20 crystals of two elements were calculated with PBE in Quantum ESPRESSO 7.5. The table gives their density of states near the Fermi level, degree of spin polarisation near the Fermi level and net spin moment per atom.

```
crystal   structure  DOS within 0.2 eV of the Fermi level (states/eV per atom)  degree of spin polarisation (%)  net moment per atom (μB)
Ni5Pt          P2/m                                                      1.667                            75.69                     0.619
Ni2Pt         P-3m1                                                      1.667                            76.16                     0.549
Ni3Pt          C2/m                                                      1.638                            71.23                     0.588
Ni3Pt5         Cmm2                                                      1.555                            54.31                     0.519
Ni5Au3       I4/mmm                                                      1.530                            76.00                     0.305
Ni3Pt          P2/m                                                      1.393                            60.66                     0.539
CoO        P4_2/mmc                                                      1.205                            68.43                     0.249
Co7Ir3         P3m1                                                      1.157                            15.01                     1.292
MnFe3        P4/mmm                                                      1.129                            53.29                     1.892
InNi3    Cu3Au type                                                      1.017                            54.16                     0.179
FeNi       I4_1/amd                                                      0.998                            69.52                     1.691
La2Co3         Cmce                                                      0.974                            28.59                     0.415
Mn3Sn      P6_3/mmc                                                      0.893                             0.19                     1.319
MnP       NiAs type                                                      0.801                            15.21                     0.993
FeNi             Cm                                                      0.771                            58.05                     1.660
AlCo           C2/m                                                      0.702                            24.98                     0.149
CoCu3         P-6m2                                                      0.665                            50.48                     0.404
FePd3         Fm-3m                                                      0.661                            46.14                     1.024
TiN         WC type                                                      0.644                            37.51                     0.241
Cr3Te4         C2/m                                                      0.337                            90.18                     1.429
```

Sorting by net spin moment per atom gives no recognizable pattern in degree of spin polarisation near the Fermi level.